Substitution energy, distance to the site's neighbours and change in volume per atom of gallium-doped crystals that contain sulfur

We look at 13 gallium-doped crystals that contain sulfur. The table gives their substitution energy, distance to the site's neighbours and change in volume per atom. The values were calculated in GPAW with PBE+D3(BJ).

```
crystal    crystal structure                                                                defect  substitution energy (eV)  mean distance to neighbours (Å)  change in volume (%)
Mo2SeS3                  R3m                                            Ga-doped, cell of 24 atoms                     4.438                            2.456                   1.1
WMoSe2S2               P-6m2                                            Ga-doped, cell of 24 atoms                     4.127                            2.558                   1.8
HfSeS                   P3m1                                            Ga-doped, cell of 24 atoms                     3.956                            2.572                  -1.2
WS2                 P6_3/mmc  Ga-doped, +4.5% biaxial strain in the (0001) plane, cell of 24 atoms                     3.689                            2.483                  -0.6
VMoSeS3                 P3m1                                            Ga-doped, cell of 24 atoms                     3.207                            2.515                   1.8
WMoTeS3                 P3m1                                            Ga-doped, cell of 36 atoms                     2.928                            2.715                   0.9
ZrSnS4                  P3m1                                            Ga-doped, cell of 24 atoms                     0.832                            2.498                  -3.2
SnS2               CdI2 type                                            Ga-doped, cell of 27 atoms                     0.777                            2.504                  -3.7
Sn2SeS3                 P3m1    Ga-doped, +1% biaxial strain in the (0001) plane, cell of 24 atoms                     0.750                            2.526                  -4.0
SnSeS                     Cm                                            Ga-doped, cell of 24 atoms                     0.647                            2.543                  -4.2
GeSnS4                  P3m1                                            Ga-doped, cell of 24 atoms                     0.575                            2.468                  -4.8
ZrSnSe2S2               P3m1                                            Ga-doped, cell of 24 atoms                     0.454                            2.509                  -3.6
NbSnS4                 P-3m1                                            Ga-doped, cell of 24 atoms                     0.063                            2.454                  -3.1
```

The change in volume per atom and the substitution energy mostly rise together. A crystal with a larger change in volume per atom usually has a higher substitution energy. Ga-doped NbSnS4 has a larger change in volume per atom than Ga-doped Sn2SeS3 (-3.1 % against -4.0 %). Yet its substitution energy is lower: 0.063 eV against 0.750 eV. The substitution energy ranges from 0.063 eV for Ga-doped NbSnS4 to 4.438 eV for Ga-doped Mo2SeS3. Now group the crystals. Those that contain tin number 7. Their substitution energy averages 0.585 eV, against 3.724 eV for the others.

The defects are neutral. Their energies are for atoms exchanged with the pure elements.